### Rhodium vacancies: maximum shift of a host atom, defect formation energy and outward shift of the neighbours

The table below lists 11 rhodium vacancies with their maximum shift of a host atom, defect formation energy and outward shift of the neighbours, all calculated with PBEsol in VASP.

| crystal | crystal structure | defect | max. shift of a host atom (Å) | defect formation energy (eV) | mean outward shift of neighbours (Å) |
|---|---|---|---|---|---|
| PtRh | R-3m | Rh vacancy, cell of 31 atoms | 0.061 | 1.5 | -0.024 |
| CuRh2Se4 | spinel | Rh vacancy, cell of 27 atoms | 0.210 | 2.2 | -0.042 |
| CaRh2 | cubic Laves | Rh vacancy, cell of 23 atoms | 0.075 | 0.9 | 0.040 |
| Al4NiRhRu2 | Pmm2 | Rh vacancy, cell of 31 atoms | 0.075 | 2.5 | -0.024 |
| Rh | fcc | Rh vacancy, cell of 26 atoms | 0.028 | 2.4 | -0.028 |
| Al3Rh | Cu3Au type | Rh vacancy, cell of 31 atoms | 0.024 | 2.6 | -0.007 |
| TiRh3 | Cu3Au type | Rh vacancy, cell of 31 atoms | 0.020 | 2.0 | -0.017 |
| Al3NiRh2 | P-3m1 | Rh vacancy, cell of 35 atoms | 0.097 | 1.7 | -0.087 |
| NdRh2Si2 | I4/mmm | Rh vacancy, cell of 24 atoms | 0.189 | 2.9 | -0.180 |
| RhIr3 | I4/mmm | Rh vacancy, cell of 31 atoms | 0.025 | 1.9 | -0.019 |
| Rh2Bi | antifluorite | Rh vacancy, cell of 23 atoms | 0.090 | 0.0 | -0.090 |

The Rh vacancy in CaRh2 has the largest outward shift of the neighbours in the table at 0.040 Å, and the Rh vacancy in NdRh2Si2 the smallest outward shift of the neighbours at -0.180 Å. The maximum shift of a host atom and the outward shift of the neighbours tend to move in opposite directions in this table. An exception to this is the Rh vacancy in CaRh2 compared with the Rh vacancy in RhIr3. Its maximum shift of a host atom is larger (0.075 Å against 0.025 Å), and still its outward shift of the neighbours (0.040 Å) is larger than that of the Rh vacancy in RhIr3 (-0.019 Å).

The defect energies are for neutral defects, with atoms exchanged against the pure elements.